Using Quantum ESPRESSO 7.5 with PBEsol, the outward shift of the neighbours and maximum shift of a host atom were calculated for 11 phosphorus vacancies, and the table below gives the values.

```
crystal      crystal structure                                     defect  mean outward shift of neighbours (Å)  max. shift of a host atom (Å)
SrMn2P2                  P-3m1                P vacancy, cell of 29 atoms                                -0.045                          0.051
In4AsP3                   Amm2  P vacancy (site 1 of 2), cell of 31 atoms                                -0.183                          0.737
Al3In3Sb4P2               P3m1  P vacancy (site 2 of 2), cell of 35 atoms                                -0.329                          0.691
WP                      I4_1md                P vacancy, cell of 35 atoms                                -0.009                          0.089
AlP                   wurtzite                P vacancy, cell of 35 atoms                                -0.209                          0.349
ScInPN                     R3m                P vacancy, cell of 27 atoms                                -0.223                          0.405
Y2PCl3                  P4/mmm                P vacancy, cell of 23 atoms                                 0.181                          0.181
Al3Ga2P5                    Cm  P vacancy (site 1 of 5), cell of 29 atoms                                -0.229                          0.276
B6P5N                       Cm  P vacancy (site 3 of 3), cell of 35 atoms                                 0.033                          0.195
CdP2                    Pna2_1  P vacancy (site 1 of 2), cell of 23 atoms                                -0.305                          0.421
NbP                     I4_1md                P vacancy, cell of 35 atoms                                 0.005                          0.048
```

Where the maximum shift of a host atom is larger, the outward shift of the neighbours is mostly smaller. Compared with the P vacancy in Al3Ga2P5, the P vacancy in In4AsP3 has the larger maximum shift of a host atom (0.737 Å against 0.276 Å). Even so, its outward shift of the neighbours is larger: -0.183 Å against -0.229 Å. The 3 crystals that contain aluminium have a mean outward shift of the neighbours of -0.256 Å, the others one of -0.068 Å.